### Results for crystals that contain oxygen: static permittivity and maximum zone-centre phonon frequency without LO shift

The table below gives the static permittivity and maximum zone-centre phonon frequency without LO shift of 15 crystals that contain oxygen, all calculated with PBEsol in Quantum ESPRESSO 7.5.

| crystal | structure | static relative permittivity | max. phonon at Γ, no LO shift (cm⁻¹) |
|---|---|---|---|
| NaCO2 | P2_1/c | 5.7 | 1650.0 |
| BaO | rock salt | 73.1 | 95.9 |
| HfSiO4 | Cmmm | 22.6 | 849.7 |
| KBaZrNbO6 | F-43m | 124.2 | 835.9 |
| Ba2TaBiO6 | C2/m | 68.0 | 762.2 |
| SiO2 | Ama2 | 3.9 | 1188.0 |
| SiO2 | I4_1/amd | 9.1 | 917.6 |
| Si3SnO8 | P2/m | 12.0 | 916.8 |
| HfSiO4 | P-6m2 | 3.9 | 1172.9 |
| GaCuO2 | P6_3/mmc | 10.4 | 755.5 |
| SiO2 | C2/c | 4.1 | 1239.1 |
| SnSiO4 | I4_1/amd | 12.1 | 982.3 |
| TiSnO4 | F-43m | 4.9 | 967.3 |
| Ca2SiO4 | I4/mmm | 16.1 | 738.4 |
| SiGeN2O | Cm | 6.9 | 977.8 |

Broadly, the higher the maximum zone-centre phonon frequency without LO shift, the lower the static permittivity, though the rule is not strict. The trend breaks down for NaCO2 and HfSiO4 (P-6m2). Although NaCO2 has the higher maximum zone-centre phonon frequency without LO shift of the two (1650.0 cm⁻¹ and 1172.9 cm⁻¹), its static permittivity is higher than that of HfSiO4 (P-6m2) (5.7 and 3.9). The maximum zone-centre phonon frequency without LO shift ranges from 95.9 cm⁻¹ for BaO up to 1650.0 cm⁻¹ for NaCO2.